## Results for crystals of space group P4/nmm: volume per atom, elastic constant C13 and elastic constant C33

The table lists the volume per atom, elastic constant C13 and elastic constant C33 of 7 crystals of space group P4/nmm, which we calculate with PBEsol in the unnamed code. Unlike the other columns, the mean atomic mass results from the formula alone.

| crystal | volume per atom (Å³) | C13 (GPa) | C33 (GPa) | mean atomic mass (u) |
|---|---|---|---|---|
| TaRuN | 11.8 | 193 | 472.97 | 98.7 |
| TaSiP | 14.8 | 96 | 432.76 | 80.0 |
| LaAuSb2 | 25.3 | 58 | 90.45 | 144.8 |
| LiMgAs | 17.2 | 25 | 99.87 | 35.4 |
| LiMgSb | 21.1 | 23 | 71.41 | 51.0 |
| LiMgBi | 22.7 | 22 | 57.75 | 80.1 |
| BaGa2 | 26.9 | 20 | 37.67 | 92.3 |

TaRuN gives the highest elastic constant C13, 193 GPa. At the other end, BaGa2 gives 20 GPa. In most cases a higher elastic constant C33 comes with a higher elastic constant C13. LiMgAs departs from this tendency. Its elastic constant C33 is higher than that of LaAuSb2 (99.87 GPa against 90.45 GPa), but its elastic constant C13 is lower (25 GPa against 58 GPa). Going down the group in the series LiMgAs 25 GPa, LiMgSb 23 GPa, LiMgBi 22 GPa, we see the elastic constant C13 decrease step by step.